Crystals of space group P2/m that contain nitrogen and their calculated band gaps

The band gaps of 8 crystals of space group P2/m that contain nitrogen, calculated at the LAK level with VASP, are listed in the table. Prior to these calculations, all structures were relaxed with PBE. The mean atomic mass is not a calculated result but follows directly from the chemical formula.

```
crystal    band gap (eV)  mean atomic mass (u)
FeMo3N4              0.0                    50
YScAlGaN4            1.4                    36
HfWMo2N4             0.0                    76
YSc2AlN4             0.9                    33
YAlGa2N4             1.7                    39
HfMo3N4              0.0                    65
ScAlIn2N4            1.6                    45
ScAl2InN4            2.5                    34
```

When the crystals are divided according to whether they contain molybdenum, mean band gaps of 0.0 eV (for the 3 that do) and 1.6 eV (for the others) are obtained. A higher mean atomic mass is generally accompanied by a smaller band gap, although the trend is not strict. An exception is provided by YAlGa2N4 and YSc2AlN4: YAlGa2N4 has the higher mean atomic mass (39 u against 33 u), yet its band gap is larger (1.7 eV against 0.9 eV).